Distance to the site's neighbours and density of states near the Fermi level of point defects in crystals that contain selenium

For this report, 9 point defects in crystals that contain selenium were studied. Their distance to the site's neighbours and density of states near the Fermi level, as calculated with PBE in CP2K, are shown in the table.

\begin{tabular}{lrrrr}
\hline
crystal & crystal structure & defect & mean distance to neighbours (Å) & DOS within 0.4 eV of the Fermi level (states/eV per atom) \\
\hline
TaMoSe4 & – & 25\% Bi, sheet & 2.86 & 0.406 \\
PtSe2 & – & 4.17\% P, sheet & 2.36 & 0.121 \\
NbSeS & – & 25\% Br, sheet & 2.74 & 0.527 \\
TiSn2Se6 & – & I-doped, sheet, cell of 27 atoms & 3.20 & 0.230 \\
AgSnSe2 & R-3m & 25\% Pb & 2.99 & 0.334 \\
TaSe2 & – & 12.5\% Cl, sheet & 2.62 & 0.469 \\
ZrHfSeC & R3m & 25\% P, −2.4\% biaxial strain in the (0001) plane & 2.73 & 0.275 \\
HfTaSe4 & – & 4.17\% Bi, sheet & 2.99 & 0.339 \\
Zr2SeC & R-3m & Pb-doped, cell of 28 atoms & 2.56 & 0.303 \\
\hline
\end{tabular}

Among these crystals, the density of states near the Fermi level is highest for NbSeS with 25% Br (0.527 states/eV per atom) and lowest for PtSe2 with 4.17% P (0.121 states/eV per atom). In this table, there is no clear relation between the density of states near the Fermi level and the distance to the site's neighbours. The 3 crystals that contain tantalum have a mean density of states near the Fermi level of 0.405 states/eV per atom, while the others have a mean density of states near the Fermi level of 0.298 states/eV per atom.